Band gap and mean nearest-neighbour distance of crystals of space group R3m that contain iodine

We list 7 crystals of space group R3m that contain iodine in the table below. Each row shows the band gap and mean nearest-neighbour distance of one crystal. These values were computed with rev-vdW-DF2 in VASP.

| crystal | band gap (eV) | mean nearest-neighbour distance (Å) |
|---|---|---|
| GaAuIN | 0.00 | 2.51 |
| CrCuIN | 0.00 | 2.13 |
| ScAuIN | 0.00 | 2.49 |
| NiIBr | 0.18 | 2.62 |
| YbGePI | 0.89 | 2.78 |
| SrPbPI | 1.56 | 3.02 |
| LuTlPI | 1.61 | 2.87 |

As a rule, a larger band gap goes with a larger mean nearest-neighbour distance in this table. LuTlPI and SrPbPI form an exception. LuTlPI has the larger band gap of the two, with 1.61 eV against 1.56 eV. Its mean nearest-neighbour distance, however, is smaller, with 2.87 Å against 3.02 Å. 3 crystals in the table contain phosphorus. Their mean band gap is 1.35 eV. The mean for the other crystals is 0.04 eV.